Calculations with r2SCAN in the unnamed plane-wave code yield the refractive index, mean nearest-neighbour distance, band gap and static permittivity of 14 crystals of two elements, which the table collects.

```
crystal          long-wavelength refractive index  mean nearest-neighbour distance (Å)  band gap (eV)  static relative permittivity
SrF2 (P-62m)                                  1.5                               2.4927            7.7                          10.0
In2Se3 (Cc)                                   2.6                               2.5880            1.5                          13.2
SrCl2 (Pnnm)                                  1.6                               2.8972            6.1                           6.8
CN (Pnnm)                                     2.2                               1.4263            4.1                           6.5
ScN (P6_3/mmc)                                2.6                               2.1435            0.8                          25.9
MgS (rock salt)                               2.2                               2.6015            3.5                          14.5
TiO2 (Pbcn)                                   2.6                               1.8691            3.0                          64.6
SrCl2 (rutile)                                1.6                               2.8939            6.0                           6.5
SrO (rock salt)                               1.9                               2.5799            3.8                          17.0
ZnTe (P6_3mc)                                 2.8                               2.6458            1.8                          10.4
InF3 (R-3c)                                   1.5                               2.0771            5.1                           6.1
RbF (rock salt)                               1.4                               2.8180            6.4                           6.1
Li3N (P6/mmm)                                 2.3                               2.0060            1.5                           9.9
Pb3O4 (Pbam)                                  2.4                               2.2265            1.3                          22.8
```

The band gap and the refractive index mostly move in opposite directions: crystals with a larger band gap usually show a lower refractive index. ZnTe and Pb3O4 depart from this pattern. The band gap is larger for ZnTe (1.8 eV) than for Pb3O4 (1.3 eV), yet the refractive index of ZnTe, at 2.8, is higher than the 2.4 found for Pb3O4. TiO2 and Li3N form a second exception: TiO2 has the larger band gap (3.0 eV against 1.5 eV), yet its refractive index is higher (2.6 against 2.3).